The following table contains calculated values: the Young's modulus, elastic constant C11, bulk modulus and density of 16 crystals that contain tantalum, obtained with PET-OMat-S in UPET 0.3.1.

| crystal | structure | Young's modulus (GPa) | C11 (GPa) | bulk modulus (GPa) | density (g/cm³) |
|---|---|---|---|---|---|
| ZrTaInC | P-6m2 | 204.7 | 240.83 | 136 | 9.735 |
| Li2TaSbO6 | R-3 | 245.1 | 258.52 | 144 | 6.346 |
| TaNbSi2 | P4/mmm | 115.5 | 201.44 | 145 | 7.961 |
| Y4TaN5 | I4 | 275.8 | 347.51 | 150 | 7.311 |
| Ta2NbP3 | P-62c | 105.0 | 182.10 | 156 | 8.402 |
| TaCu | WC type | 84.2 | 206.52 | 161 | 13.092 |
| TaCu | R-3m | 79.6 | 210.59 | 164 | 13.016 |
| Ta2SiC | R-3m | 90.5 | 254.90 | 197 | 11.860 |
| Ta2NbC3 | P-6 | 311.5 | 377.59 | 251 | 11.023 |
| HfTaVC3 | P-3m1 | 452.4 | 505.60 | 269 | 11.338 |
| Ta4CrC5 | R-3m | 430.6 | 515.44 | 278 | 12.902 |
| HfTa5C6 | P-3m1 | 458.1 | 532.93 | 298 | 14.008 |
| TaWMo2N2 | P4mm | 376.7 | 482.74 | 308 | 13.125 |
| TaMoC2 | P4/mmm | 416.7 | 538.17 | 323 | 11.527 |
| TaV5N6 | P-6m2 | 592.1 | 665.34 | 345 | 7.955 |
| TaW2N3 | R32 | 428.9 | 604.87 | 345 | 15.435 |

As the elastic constant C11 increases, the Young's modulus mostly increases too. Not every pair follows this pattern. For TaCu (R-3m) the elastic constant C11 is 210.59 GPa and for Ta2NbP3 it is 182.10 GPa, so TaCu (R-3m) has the higher elastic constant C11, yet the Young's modulus of TaCu (R-3m), 79.6 GPa, is lower than the 105.0 GPa of Ta2NbP3. Likewise, TaMoC2 has a higher elastic constant C11 than HfTaVC3, 538.17 GPa as opposed to 505.60 GPa, but its Young's modulus of 416.7 GPa is lower than that of HfTaVC3, which is 452.4 GPa. Averaged over the 4 crystals that contain nitrogen, the elastic constant C11 is 525.12 GPa. For the remaining crystals the mean is 335.39 GPa. It should be kept in mind that such calculations do not establish whether every one of these crystals can be made. Some are known only on paper.